Calculated degree of spin polarisation near the Fermi level, net spin moment per atom, density of states near the Fermi level and volume per atom of crystals that contain vanadium

Calculated degree of spin polarisation near the Fermi level, net spin moment per atom, density of states near the Fermi level and volume per atom (method r2SCAN, code unnamed) are tabulated for 8 crystals that contain vanadium.

```
crystal     structure  degree of spin polarisation (%)  net moment per atom (μB)  DOS within 0.2 eV of the Fermi level (states/eV per atom)  volume per atom (Å³)
Ca3VAs2C        P-6m2                            22.26                     0.334                                                      0.506                 22.54
VWO5             Amm2                            85.50                     0.127                                                      0.195                 12.49
V2CoNi2Si4       P3m1                            52.74                     0.169                                                      0.402                 13.33
VAl2           I4/mmm                            23.59                     0.316                                                      0.666                 14.63
VCo2Si        Heusler                            99.72                     0.750                                                      0.618                 11.16
V2Co4Si3Ge       Amm2                            20.78                     0.541                                                      0.744                 12.86
VNiO3             R-3                           100.00                     0.600                                                      0.506                  9.64
VTl2CS          P-6m2                            25.00                     0.206                                                      0.108                 20.42
```

Where the degree of spin polarisation near the Fermi level is higher, the volume per atom is usually smaller. VTl2CS and V2Co4Si3Ge do not follow this: VTl2CS has the higher degree of spin polarisation near the Fermi level (25.00 % against 20.78 %), but its volume per atom is larger (20.42 Å³ against 12.86 Å³). The volume per atom ranges from 9.64 Å³ for VNiO3 to 22.54 Å³ for Ca3VAs2C.